Calculated volume per atom and formation energy (method PBEsol, code VASP 6.6.1) are tabulated for 18 crystals that contain zirconium.

```
crystal               volume per atom (Å³)  formation energy (eV/atom)
ZrTi3O8 (P1)                         10.16                      -3.228
ZrCu2N2 (P-3m1)                      10.76                      -0.532
Zr2Nb2MoN5 (R3m)                     10.85                      -1.330
ZrHf4N5 (I4/mmm)                     11.42                      -1.976
Mg2ZrHfTi2O10 (Cm)                   12.29                      -3.228
Zr2Hf4C5N (Pm)                       12.25                      -1.196
ZrTiWMoO8 (Pm)                       11.43                      -2.542
Ca4ZrHf3Te12 (P-1)                   29.60                      -1.070
ZrTi3S6O2 (Amm2)                     17.24                      -1.681
ZrTa6C7 (R-3m)                       11.19                      -0.721
ZrTi2FeNi2 (P2_1/m)                  13.96                      -0.395
Zr2VMn4W (R-3m)                      13.73                      -0.090
Sr2Zr2Ni3O8 (I4/mmm)                 12.54                      -1.986
SrZrTiPbO6 (P4mm)                    13.18                      -2.903
SrZrPt2Bi2 (R3m)                     25.21                      -0.772
ZrNbGe2 (Immm)                       17.51                      -0.484
ZrTi2WC4 (I-4m2)                     10.62                      -0.689
ZrNb3N4 (Pm-3m)                      10.80                      -1.395
```

In this set, knowing the formation energy gives no useful indication of the volume per atom. Of the entries, 6 contain oxygen. Their mean formation energy is -2.595 eV/atom, compared with -0.887 eV/atom for the remainder. Calculations of this kind say nothing about synthesisability. Some of the crystals listed are known only on paper.